## Computed mean nearest-neighbour distance, Debye temperature and density of some crystals that contain aluminium

The table below lists the mean nearest-neighbour distance, Debye temperature and density of 8 crystals that contain aluminium, as calculated with SevenNet-0+D3(BJ) in SevenNet.

\begin{tabular}{lrrr}
\hline
crystal & mean nearest-neighbour distance (Å) & elastic Debye temperature (K) & density (g/cm³) \\
\hline
Al2GaInS6 (R3) & 2.386 & 372.42 & 3.9 \\
Al2SbAs (P-4m2) & 2.516 & 264.37 & 4.1 \\
AlGa3Sb2As2 (P3m1) & 2.502 & 219.04 & 5.1 \\
AlGa4N5 (R3m) & 1.934 & 599.57 & 5.5 \\
LuAl2GaO6 (C2/m) & 1.850 & 537.67 & 5.7 \\
ScAlIn2O6 (C2/m) & 1.968 & 547.35 & 5.9 \\
AlGa2InO6 (R3) & 1.940 & 555.32 & 6.1 \\
LaYAlGaO6 (R3) & 1.997 & 486.71 & 6.3 \\
\hline
\end{tabular}

By and large, the Debye temperature falls as the mean nearest-neighbour distance rises in this table, so that a larger mean nearest-neighbour distance usually means a lower Debye temperature. Compare AlGa2InO6 with LuAl2GaO6. The mean nearest-neighbour distance of AlGa2InO6 is 1.940 Å, that of LuAl2GaO6 1.850 Å, and yet the Debye temperature of AlGa2InO6 (555.32 K) is higher than that of LuAl2GaO6 (537.67 K).

Calculations of this kind do not show whether all of these crystals can actually be made, and some of them exist only on paper.